# Outward shift of the neighbours, maximum shift of a host atom, gap between filled and empty levels and defect formation energy for a set of point defects in crystals that contain sulfur

We calculated the outward shift of the neighbours, maximum shift of a host atom, gap between filled and empty levels and defect formation energy of 6 point defects in crystals that contain sulfur with r2SCAN. The runs were done in the unnamed code. The table shows the results.

| crystal | crystal structure | defect | mean outward shift of neighbours (Å) | max. shift of a host atom (Å) | gap between filled and empty levels (eV) | defect formation energy (eV) |
|---|---|---|---|---|---|---|
| MgZn3Se2S2 | P3m1 | Zn-on-Mg antisite, cell of 32 atoms | -0.07 | 0.078 | 2.065 | 1.36 |
| ScZrAgS4 | Imma | S vacancy (next to 1 Ag, 1 Sc and 2 Zr), cell of 27 atoms | -0.43 | 1.841 | 0.969 | 3.57 |
| Ga2SeS2 | I4_1md | Ga vacancy, cell of 39 atoms | -0.41 | 1.058 | 0.789 | 3.76 |
| GeS | – | S-on-Ge antisite, sheet, cell of 32 atoms | 0.22 | 0.638 | 1.728 | 1.19 |
| MgZn5Te3S3 | Pm | Te vacancy (site 2 of 3), cell of 23 atoms | -0.08 | 0.818 | 1.582 | 3.11 |
| ZnCd5Se3S3 | P3m1 | S vacancy (site 1 of 3), cell of 47 atoms | -0.23 | 0.808 | 1.399 | 3.03 |

The largest value of the gap between filled and empty levels is 2.065 eV, for the Zn-on-Mg antisite in MgZn3Se2S2. The smallest is 0.789 eV, for the Ga vacancy in Ga2SeS2. Crystals with a larger outward shift of the neighbours mostly have a larger gap between filled and empty levels. The Ga vacancy in Ga2SeS2 is an exception. Its outward shift of the neighbours is larger than that of the S vacancy in ScZrAgS4 (-0.41 Å against -0.43 Å). But its gap between filled and empty levels is smaller: 0.789 eV against 0.969 eV. Split the table into the 3 crystals that contain zinc and the rest. The mean gap between filled and empty levels is 1.682 eV for the first group and 1.162 eV for the second.